This table covers 10 crystals that contain lithium. For each one it gives the effective hole mass and elastic constant C33. We calculated these with r2SCAN, using the unnamed plane-wave code.

```json
[
  {"crystal": "LiAlO2", "structure": "P4_12_12", "hole mass (mₑ)": 2.53, "C33 (GPa)": 181.43},
  {"crystal": "Li2NbSbO6", "structure": "R-3", "hole mass (mₑ)": 2.22, "C33 (GPa)": 290.08},
  {"crystal": "LiNbO3", "structure": "R3c", "hole mass (mₑ)": 1.92, "C33 (GPa)": 240.80},
  {"crystal": "Li2TaNbO6", "structure": "R3", "hole mass (mₑ)": 1.86, "C33 (GPa)": 262.32},
  {"crystal": "Li2HgSiSe4", "structure": "I-42m", "hole mass (mₑ)": 1.31, "C33 (GPa)": 45.72},
  {"crystal": "Na4LiBr5", "structure": "I4/mmm", "hole mass (mₑ)": 1.28, "C33 (GPa)": 48.12},
  {"crystal": "LiInAg6O4", "structure": "R-3m", "hole mass (mₑ)": 0.75, "C33 (GPa)": 66.59},
  {"crystal": "NaLiTe", "structure": "P4/nmm", "hole mass (mₑ)": 0.53, "C33 (GPa)": 42.57},
  {"crystal": "Li2CdSiTe4", "structure": "I-4", "hole mass (mₑ)": 0.45, "C33 (GPa)": 38.16},
  {"crystal": "LiGaTe2", "structure": "I-42d", "hole mass (mₑ)": 0.36, "C33 (GPa)": 43.26}
]
```

Crystals with a higher elastic constant C33 mostly have a larger effective hole mass as well. This is a trend, not a strict rule. Li2TaNbO6 does not fit the trend when compared with LiAlO2. It has the higher elastic constant C33 of the two (262.32 GPa and 181.43 GPa). However, its effective hole mass is smaller (1.86 mₑ and 2.53 mₑ).

Calculations of this kind do not tell us if each crystal can be made. Some of these crystals are only known on paper.